# Change in volume per atom and distance to the site's neighbours of point defects in crystals that contain cobalt

For 9 point defects in crystals that contain cobalt, the table gives change in volume per atom and distance to the site's neighbours as calculated with PET-OMAD-S in UPET 0.3.1.

| crystal | crystal structure | defect | change in volume (%) | mean distance to neighbours (Å) |
|---|---|---|---|---|
| Co3RhSi4 | R3 | Ag-doped, +1.6% biaxial strain in the (0001) plane, cell of 32 atoms | 0.92 | 2.6390 |
| CoPtSi4 | R-3m | 14.3% Ga | 0.63 | 2.5262 |
| YCo2Ge2 | I4/mmm | In-doped, cell of 25 atoms | 2.33 | 2.5038 |
| Co2NiSi6 | Immm | 12.5% Cu | 0.99 | 2.3704 |
| CoNiSi4 | R-3m | Sn-doped, cell of 24 atoms | 3.53 | 2.6143 |
| Hf4Co7Ge6 | Im-3m | 12.5% Ti | -0.85 | 2.7218 |
| ZrCo2 | cubic Laves | 25% Nb | -1.69 | 2.8152 |
| Ti3Co2NiSi3 | Amm2 | Mg-doped, cell of 36 atoms | 0.51 | 2.8183 |
| CoGe | P2_13 | Ga-doped, cell of 32 atoms | -0.04 | 2.6299 |

With 3.53 %, Sn-doped CoNiSi4 has the largest change in volume per atom in the table, while ZrCo2 with 25% Nb has the smallest, -1.69 %. As a rule, a larger distance to the site's neighbours goes with a smaller change in volume per atom in this table.

Compare Sn-doped CoNiSi4 with Co2NiSi6 with 12.5% Cu: Sn-doped CoNiSi4 has the larger distance to the site's neighbours, 2.6143 Å against 2.3704 Å, and still its change in volume per atom (3.53 %) is larger than that of Co2NiSi6 with 12.5% Cu (0.99 %). For Sn-doped CoNiSi4 and Ga-doped CoGe, similar values of distance to the site's neighbours, 2.6143 Å and 2.6299 Å, come with distinct values of change in volume per atom, 3.53 % and -0.04 %. On average, the change in volume per atom is 1.68 % for the 3 crystals that contain nickel and 0.22 % for the others.